I computed minimum direct gaps for 10 crystals that contain fluorine with HSEsol, using the unnamed plane-wave code. The results are in the table. All structures had been relaxed with PBEsol first. Unlike the other columns, the mean atomic mass needs no calculation. The formula gives it.

```
crystal	structure	minimum direct gap (eV)	mean atomic mass (u)
CaF2	rutile	8.945	26.0
CaF2	fluorite	9.640	26.0
InBiF4	Cmmm	2.612	66.6
AgBiF4	Cmmm	3.217	65.5
CaF2	Pmc2_1	8.932	26.0
MgHgH3F	Amm2	1.465	41.2
AuBiF4	Cmmm	1.977	80.3
CaF2	P4/mmm	7.999	26.0
CaF2	Pnma	9.916	26.0
KBiF4	Cmmm	5.242	54.0
```

Crystals with a larger minimum direct gap mostly have a lower mean atomic mass. InBiF4 and MgHgH3F go against this. InBiF4 has the larger minimum direct gap (2.612 eV against 1.465 eV), yet its mean atomic mass is higher: 66.6 u against 41.2 u. Of all entries, CaF2 (Pnma) has the largest minimum direct gap (9.916 eV) and MgHgH3F the smallest (1.465 eV). 5 crystals contain calcium. Their minimum direct gap averages 9.086 eV, against 2.903 eV for the remaining ones.